**Crystals that contain barium compared by shear modulus and Debye temperature**

Calculations with MACE-MPA-0 in MACE 0.3.16 provide the shear modulus and Debye temperature of the 12 crystals that contain barium shown in the table below. Of the quantities listed, only the mean atomic mass is independent of the calculations, since it is fixed by the formula.

| crystal | shear modulus (GPa) | mean atomic mass (u) | elastic Debye temperature (K) |
|---|---|---|---|
| BaSnSO6 (F-43m) | 87.37 | 42.68 | 559.20 |
| BaSrHfTiO6 (Pmm2) | 83.68 | 54.73 | 490.79 |
| BaSrZrRuO6 (F-43m) | 76.28 | 51.32 | 487.91 |
| Ba3Zr2SnO9 (P4/mmm) | 83.22 | 57.14 | 487.40 |
| BaSr2Hf3O9 (P4/mmm) | 97.95 | 66.14 | 486.89 |
| Ba2NbSnO6 (I4/m) | 70.72 | 58.23 | 439.55 |
| Ba2Zr4SnPbO12 (Amm2) | 56.59 | 57.87 | 402.66 |
| BaZrAl4Si4 (P2/m) | 34.92 | 44.88 | 377.15 |
| BaNbSbO6 (P312) | 35.63 | 49.78 | 348.58 |
| BaSrAl8 (C2/m) | 28.15 | 44.08 | 346.77 |
| Ba4CaO5 (I4/m) | 37.35 | 66.94 | 316.91 |
| Ba6SiGeO10 (I-42m) | 34.06 | 60.26 | 313.65 |

Crystals with a higher Debye temperature tend, on the whole, to have a higher shear modulus as well. BaSrHfTiO6 departs from this trend. Its Debye temperature is higher than that of BaSr2Hf3O9 (490.79 K against 486.89 K), yet its shear modulus is lower (83.68 GPa against 97.95 GPa). The mean Debye temperature is 472.20 K among the 4 crystals that contain tin and 396.08 K among those that do not.